## Density, formation energy and mean nearest-neighbour distance of crystals that contain tungsten

Here we give the density, formation energy and mean nearest-neighbour distance for 15 crystals that contain tungsten. These are calculated values, obtained with r2SCAN in VASP 6.6.1.

| crystal | structure | density (g/cm³) | formation energy (eV/atom) | mean nearest-neighbour distance (Å) |
|---|---|---|---|---|
| TiWO5 | I4mm | 4.244 | -2.57 | 1.849 |
| Ir2RuWO8 | Cmm2 | 10.088 | -1.33 | 1.952 |
| Hf2VWO8 | Cmmm | 8.424 | -3.11 | 1.978 |
| Ta2WCN2 | Pm | 14.274 | -0.77 | 2.079 |
| Zr2AlWN4 | Cm | 8.400 | -1.11 | 2.085 |
| Ti2VW3N6 | Imm2 | 11.163 | -1.13 | 2.127 |
| Ti3VWC5 | R3m | 7.328 | -0.76 | 2.140 |
| WMoN2 | Amm2 | 12.507 | -0.32 | 2.159 |
| ZrW2C3 | Immm | 12.310 | -0.23 | 2.191 |
| W2MoSe9 | P-3m1 | 5.463 | 0.18 | 2.446 |
| W5Se8 | C2/m | 10.002 | -0.31 | 2.508 |
| V2WMoSi8 | Cmm2 | 6.444 | -0.39 | 2.555 |
| ZrWSi4 | P2 | 7.239 | -0.36 | 2.563 |
| W3Mo5 | P2/m | 13.555 | -0.01 | 2.731 |
| TiW7 | Cmmm | 17.338 | -0.02 | 2.739 |

TiW7 has the largest mean nearest-neighbour distance in the set, at 2.739 Å, while the smallest mean nearest-neighbour distance belongs to TiWO5, at 1.849 Å. Where the mean nearest-neighbour distance is larger, the formation energy is usually higher too.

The rule does not hold for every pair. Although V2WMoSi8 has the larger mean nearest-neighbour distance (2.555 Å, compared with 2.191 Å for ZrW2C3), its formation energy of -0.39 eV/atom is lower than the -0.23 eV/atom of ZrW2C3. The same kind of exception appears for ZrWSi4 and W2MoSe9. With 2.563 Å, ZrWSi4 has a larger mean nearest-neighbour distance than W2MoSe9, which has 2.446 Å. Even so, the formation energy of ZrWSi4 (-0.36 eV/atom) is lower than that of W2MoSe9 (0.18 eV/atom). With almost equal mean nearest-neighbour distance, 1.952 Å for Ir2RuWO8 and 1.978 Å for Hf2VWO8, the two crystals still differ clearly in formation energy: -1.33 eV/atom and -3.11 eV/atom. It should be kept in mind that such calculations cannot tell us whether every one of these crystals can actually be made. Some are known only on paper.